The table lists the formation energy and density of 7 crystals that contain carbon, calculated with r2SCAN in VASP. The mean atomic mass is not a result of the calculations. It follows directly from the formula.

\begin{tabular}{lrrrr}
\hline
crystal & structure & formation energy (eV/atom) & mean atomic mass (u) & density (g/cm³) \\
\hline
Si4SnC & Imm2 & 0.356 & 40.51 & 3.633 \\
CaC6 & Pm-3m & 1.990 & 16.02 & 2.943 \\
Na4PC4N3 & Fmm2 & -0.089 & 17.75 & 1.654 \\
NiC & Cmcm & 0.571 & 35.35 & 7.204 \\
Y6AlGaC2 & R-3m & -0.622 & 65.42 & 4.699 \\
ScZrBC2 & Cmcm & -0.794 & 34.20 & 4.768 \\
Ta2W4C3N3 & Cm & -0.572 & 97.94 & 15.406 \\
\hline
\end{tabular}

- For the density, the extremes are Ta2W4C3N3 at 15.406 g/cm³ and Na4PC4N3 at 1.654 g/cm³.
- In most cases, a crystal with a higher mean atomic mass also has a higher density.
- Against this tendency, Si4SnC has a higher mean atomic mass than ScZrBC2 (40.51 u against 34.20 u) and still a lower density (3.633 g/cm³ against 4.768 g/cm³).
- Why is Si4SnC the less dense crystal when its atoms are heavier than those of ScZrBC2? The volume per atom decides it. It is 18.5 Å³ for Si4SnC and 11.9 Å³ for ScZrBC2, and since density is mean atomic mass over volume per atom, the larger volume wins.
- A second exception involves Y6AlGaC2 and NiC. Y6AlGaC2 has the higher mean atomic mass (65.42 u against 35.35 u), yet its density of 4.699 g/cm³ is lower than the 7.204 g/cm³ found for NiC.
- Although the atoms of Y6AlGaC2 are heavier, Y6AlGaC2 is less dense than NiC because they take up more room, 23.1 Å³ per atom against 8.1 Å³. Density is mean atomic mass divided by volume per atom, so the extra volume outweighs the extra mass.